For 14 crystals of space group Cm that contain sulfur, the table gives band gaps. Everything in it was computed with HSE06 in VASP. The structures themselves come from an earlier relaxation with PBEsol, not with the method used here. The mean atomic mass column comes straight from the formula, not from the calculations.

| crystal | mean atomic mass (u) | band gap (eV) |
|---|---|---|
| Pb4Te2SeS | 149.4 | 1.346 |
| Bi2Sb2Te3S3 | 114.0 | 0.392 |
| InSbTe2S | 104.8 | 0.000 |
| Ge2Sb2Te3SeS | 98.1 | 0.172 |
| Ge3Sn2Te2Se2S | 90.1 | 0.634 |
| Sn2SeS | 87.1 | 1.009 |
| ZnCd3Se3S | 83.9 | 1.744 |
| Ge3Sn2TeSe2S2 | 80.5 | 0.602 |
| ZnCd3Se2S2 | 78.1 | 2.045 |
| Ge2TeS | 76.2 | 0.738 |
| ZnCd7S8 | 69.3 | 2.290 |
| CsK3Se2S4 | 53.6 | 2.076 |
| Mg5Se2S3 | 37.6 | 3.881 |
| Li4Sn2S5O | 36.8 | 2.873 |

The largest band gap here belongs to Mg5Se2S3, at 3.881 eV. The smallest band gap belongs to InSbTe2S, at 0.000 eV. There is a general tendency for the mean atomic mass to be lower where the band gap is larger, with some exceptions. Pb4Te2SeS doesn't fit that tendency. Its band gap is larger than that of Ge3Sn2TeSe2S2 (1.346 eV against 0.602 eV), yet its mean atomic mass is higher (149.4 u against 80.5 u). ZnCd3Se3S and Ge2TeS are another exception: ZnCd3Se3S has the larger band gap (1.744 eV against 0.738 eV), but its mean atomic mass is higher (83.9 u against 76.2 u). Taking the 7 crystals that contain tellurium as one group, their mean band gap is 0.555 eV, while the other crystals average 2.274 eV. Keep in mind that calculations like these don't tell you whether all of these crystals can actually be made. Some of them exist only on paper.